### A table of computed volume per atom, Fermi velocity and density for crystals that contain molybdenum

We calculated the volume per atom, Fermi velocity and density of 12 crystals that contain molybdenum with PBEsol. The runs were done in SIESTA 5.4.2. The table below collects the results.

| crystal | volume per atom (Å³) | mean Fermi velocity (×10⁵ m/s) | density (g/cm³) |
|---|---|---|---|
| Al3Mo (I4/mmm) | 14.923 | 3.0 | 4.921 |
| Al2Mo (P6/mmm) | 14.989 | 4.0 | 5.536 |
| TiMo (CsCl type) | 15.410 | 4.3 | 7.749 |
| TiNbMo2 (Heusler) | 15.896 | 5.1 | 8.688 |
| NbMo (Cmmm) | 16.365 | 7.9 | 9.582 |
| NbMo3 (Cmmm) | 15.893 | 7.1 | 9.945 |
| CuMo (P4/mmm) | 13.313 | 5.8 | 9.947 |
| RhMo (P4/mmm) | 14.315 | 7.3 | 11.534 |
| Ru3Mo (Pmmm) | 13.969 | 4.4 | 11.863 |
| Ru3Mo (Imm2) | 13.852 | 4.9 | 11.963 |
| NbWMo2 (Heusler) | 15.946 | 7.3 | 12.201 |
| TaMo2 (I4/mmm) | 16.079 | 8.0 | 12.835 |

Among these crystals, the Fermi velocity is highest for TaMo2 (8.0 ×10⁵ m/s). It is lowest for Al3Mo (3.0 ×10⁵ m/s). In most cases, the crystals with a higher density also have a higher Fermi velocity. Compare Ru3Mo (Imm2) with NbMo. The density is higher for Ru3Mo (Imm2) (11.963 g/cm³ against 9.582 g/cm³). The Fermi velocity is lower for Ru3Mo (Imm2) (4.9 ×10⁵ m/s against 7.9 ×10⁵ m/s). Ru3Mo (Pmmm) and NbMo3 form one more exception. The higher density belongs to Ru3Mo (Pmmm) (11.863 g/cm³, compared with 9.945 g/cm³ for NbMo3). The Fermi velocity of Ru3Mo (Pmmm), at 4.4 ×10⁵ m/s, is lower than the 7.1 ×10⁵ m/s found for NbMo3. Consider Ru3Mo (Imm2) and NbWMo2. Their densities are close (11.963 g/cm³ and 12.201 g/cm³). Their Fermi velocities are clearly different (4.9 ×10⁵ m/s and 7.3 ×10⁵ m/s).